The table below lists the density and minimum optical phonon frequency of 13 crystals of space group C2/m. I calculated all values with rigid-ion Morse in LAMMPS.

```
crystal     density (g/cm³)  min. optical phonon at Γ (cm⁻¹)
Mg2TiGeO6             4.519                            107.5
SiGeSn2O8             6.206                             12.0
Al4SiO8               3.651                            -90.4
Li2ZnGeO4             5.112                            176.7
MgZn3O4               6.439                            153.3
Al4SnO8               4.439                            153.5
Zr3GeO8               5.514                            168.5
Mg2GeSn2O8            5.258                             81.3
Sr2ZrSnO6             5.814                             45.6
Mg4NiO5               4.141                            174.8
CaZnO2                4.939                            -80.2
Ca2Ge3O8              4.599                            102.2
MgNiO2                5.102                            153.8
```

The density ranges from 3.651 g/cm³ for Al4SiO8 up to 6.439 g/cm³ for MgZn3O4. I looked for a connection between the minimum optical phonon frequency and the density but see none that is clear. A negative entry in this phonon table stands for an imaginary frequency, so I conclude that the structure is not stable in this form.